Table of formation energy, volume per atom, band gap and effective electron mass: crystals that contain titanium

For this sheet I ran vdW-DF calculations in SIESTA on 6 crystals that contain titanium. The table gives the resulting formation energy, volume per atom, band gap and effective electron mass.

```
crystal       structure  formation energy (eV/atom)  volume per atom (Å³)  band gap (eV)  electron mass (mₑ)
Ti2CN4            P-3m1                     -1.0816                11.036           0.91               1.197
Mg2ZrTiO6         Fm-3m                     -2.7692                12.817           1.21               0.291
Zr2HfTiSe8         Amm2                     -1.2577                28.988           0.39               4.629
TiSiO4             Cmmm                     -3.0294                 9.588           1.09               0.857
Ba2SrHfTi2O9       Cmmm                     -3.5054                13.818           2.04               0.757
Ba2SrZrTi2O9       Cmmm                     -3.4817                13.927           2.00               0.694
```

Crystals with a larger band gap mostly have a smaller effective electron mass. The tendency does not hold for Ba2SrHfTi2O9 and Mg2ZrTiO6: although the band gap of Ba2SrHfTi2O9 (2.04 eV) is larger than that of Mg2ZrTiO6 (1.21 eV), the effective electron mass of Ba2SrHfTi2O9 (0.757 mₑ) is larger than that of Mg2ZrTiO6 (0.291 mₑ). In this table Zr2HfTiSe8 has the largest effective electron mass, 4.629 mₑ, and Mg2ZrTiO6 the smallest, 0.291 mₑ.